Crystals of space group R3m that contain phosphorus: density, volume per atom and band gap

The table below gives density, volume per atom and band gap for 11 crystals of space group R3m that contain phosphorus, calculated with rSCAN using VASP.

| crystal | density (g/cm³) | volume per atom (Å³) | band gap (eV) |
|---|---|---|---|
| B2AsP | 4.192 | 12.6 | 1.23 |
| Al3B2As3P2 | 3.550 | 18.2 | 0.76 |
| Al3GaAs2P2 | 3.486 | 21.6 | 1.59 |
| Al2GaInP4 | 3.478 | 21.6 | 1.53 |
| Al3InP4 | 3.064 | 21.7 | 1.48 |
| Al3Ga2As3P2 | 3.858 | 21.8 | 1.57 |
| In2B3Sb4P | 5.841 | 22.2 | 0.00 |
| Al3In2As3P2 | 4.142 | 23.9 | 1.25 |
| In2AsP | 5.150 | 27.0 | 0.45 |
| Ga3In2Sb4P | 5.362 | 29.6 | 0.00 |
| Al3In2Sb4P | 4.626 | 29.7 | 0.00 |

The mean band gap is 0.00 eV among the 3 crystals that contain antimony and 1.23 eV among the others. The band gap and the density mostly move in opposite directions: a larger band gap usually comes with a lower density. Al3GaAs2P2 and Al3InP4 go against this tendency. Al3GaAs2P2 has the larger band gap of the two (1.59 eV against 1.48 eV), yet its density (3.486 g/cm³) is higher than that of Al3InP4 (3.064 g/cm³).